## Electron affinity, ionisation energy and band gap across a set of films that contain gallium

For 12 films that contain gallium, we calculated the electron affinity, ionisation energy and band gap with HSE06@PBE in GPAW, and the results are listed in the table. The crystal structures were relaxed beforehand with a different method, PBEsol.

<table>
<tr><th>crystal</th><th>crystal structure</th><th>film</th><th>electron affinity (eV)</th><th>ionisation energy (eV)</th><th>band gap (eV)</th></tr>
<tr><td>AlGaS3(100)</td><td>C2/m</td><td>22.7 Å</td><td>5.005</td><td>6.853</td><td>1.85</td></tr>
<tr><td>NbGaO4(010)</td><td>Cmmm</td><td>13.4 Å</td><td>4.584</td><td>8.429</td><td>3.85</td></tr>
<tr><td>GaInO3(100)</td><td>–</td><td>13 Å, In at the surface</td><td>4.538</td><td>7.944</td><td>3.41</td></tr>
<tr><td>Ga5InN6(10-10)</td><td>P31m</td><td>14.6 Å</td><td>4.147</td><td>6.786</td><td>2.64</td></tr>
<tr><td>Ga2AsP(110)</td><td>I-42d</td><td>13.7 Å</td><td>4.028</td><td>5.479</td><td>1.45</td></tr>
<tr><td>Ga4SbAsP2(010)</td><td>Cm</td><td>8.0 Å</td><td>3.798</td><td>5.363</td><td>1.57</td></tr>
<tr><td>GaIn2P3(100)</td><td>Imm2</td><td>8.1 Å</td><td>3.691</td><td>5.669</td><td>1.98</td></tr>
<tr><td>AlGaInAs3(010)</td><td>Imm2</td><td>4.1 Å</td><td>3.529</td><td>5.588</td><td>2.06</td></tr>
<tr><td>GaAlP2(010)</td><td>Pmc2_1</td><td>13.3 Å</td><td>3.502</td><td>5.877</td><td>2.38</td></tr>
<tr><td>AlGa4As5(100)</td><td>Imm2</td><td>4.0 Å</td><td>3.436</td><td>5.701</td><td>2.27</td></tr>
<tr><td>AlGa2As2P(100)</td><td>I-4m2</td><td>4.0 Å</td><td>3.414</td><td>5.840</td><td>2.43</td></tr>
<tr><td>GaAs(10-10)</td><td>wurtzite</td><td>3.5 Å</td><td>3.239</td><td>5.662</td><td>2.42</td></tr>
</table>

You will see that ionisation energy and band gap tend to rise together: where the ionisation energy is higher, the band gap is mostly larger as well. AlGaS3(100) and GaAs(10-10) run against this: AlGaS3(100) has the higher ionisation energy (6.853 eV against 5.662 eV), yet its band gap is smaller (1.85 eV against 2.42 eV). It helps to group the crystals. Those that contain phosphorus, 5 in all, have a mean band gap of 1.96 eV, while the others come to 2.64 eV. The band gap runs from 1.45 eV for Ga2AsP(110) up to 3.85 eV for NbGaO4(010).